Minimum direct gap and mean nearest-neighbour distance calculated for films with (100) faces that contain oxygen

Using the unnamed code with PBEsol, we computed the minimum direct gap and mean nearest-neighbour distance of 13 films with (100) faces that contain oxygen, and the table reports the results.

| crystal | crystal structure | film | minimum direct gap (eV) | mean nearest-neighbour distance (Å) |
|---|---|---|---|---|
| TiO2(100) | P2_1/c | 4.7 Å | 2.6 | 1.83 |
| Ba2SnPbO6(100) | – | 9 Å, O at the surface | 0.6 | 2.16 |
| ScGa2InO6(100) | – | 13 Å, Sc at the surface | 2.4 | 1.90 |
| SiO2(100) | P4_32_12 | 5.0 Å | 5.8 | 1.63 |
| LaScO3(100) | Pnma | 5.8 Å | 3.5 | 2.07 |
| HfO2(100) | Pca2_1 | 10.5 Å | 4.1 | 2.00 |
| Sr2TiO4(100) | I4/mmm | 9.7 Å | 2.2 | 2.08 |
| Al2In2S5O(100) | C2 | 13.6 Å | 0.9 | 2.22 |
| SrBiIO2(100) | Cmcm | 11.7 Å | 1.6 | 2.44 |
| Ca2PtO4(100) | Pbam | 8.6 Å | 0.5 | 2.08 |
| Bi2SO2(100) | Pnnm | 7.6 Å | 1.8 | 2.28 |
| SrO2(100) | Cmcm | 5.2 Å | 2.5 | 1.81 |
| GeO2(100) | rutile | 17.7 Å | 1.9 | 1.87 |

The minimum direct gap and the mean nearest-neighbour distance broadly move in opposite directions: a larger minimum direct gap usually goes with a smaller mean nearest-neighbour distance. Bi2SO2(100) runs against this trend. Its minimum direct gap is larger than that of Ca2PtO4(100) (1.8 eV against 0.5 eV), yet its mean nearest-neighbour distance is larger (2.28 Å against 2.08 Å). The values of the minimum direct gap span a range between Ca2PtO4(100), at 0.5 eV, and SiO2(100), at 5.8 eV.